## Sheets that contain iodine: band gap and ionisation energy

Here we turn to 7 sheets that contain iodine. Their band gap and ionisation energy, as calculated with PBEsol+D3(BJ) in GPAW 26.7.0, are listed in the table that follows. The starting point for these calculations was a set of structures already relaxed with PBE+D3(BJ).

| crystal | form | band gap (eV) | ionisation energy (eV) |
|---|---|---|---|
| Li4I2O | 3 layers | 4.24 | 6.00 |
| CdI2 | 2 layers | 2.44 | 6.18 |
| BiI3 | 2 layers | 2.37 | 6.14 |
| LiIO4 | 2 layers | 2.17 | 8.32 |
| PbI2 | 4 layers | 2.16 | 6.15 |
| MgHgI4 | single layer | 1.97 | 6.18 |
| SbAsI6 | 2 layers | 1.93 | 5.74 |

Of the crystals in the table, LiIO4 has the highest ionisation energy, 8.32 eV, and SbAsI6 the lowest, 5.74 eV. Comparing the ionisation energy with the band gap, we find no clear pattern connecting the two for these crystals.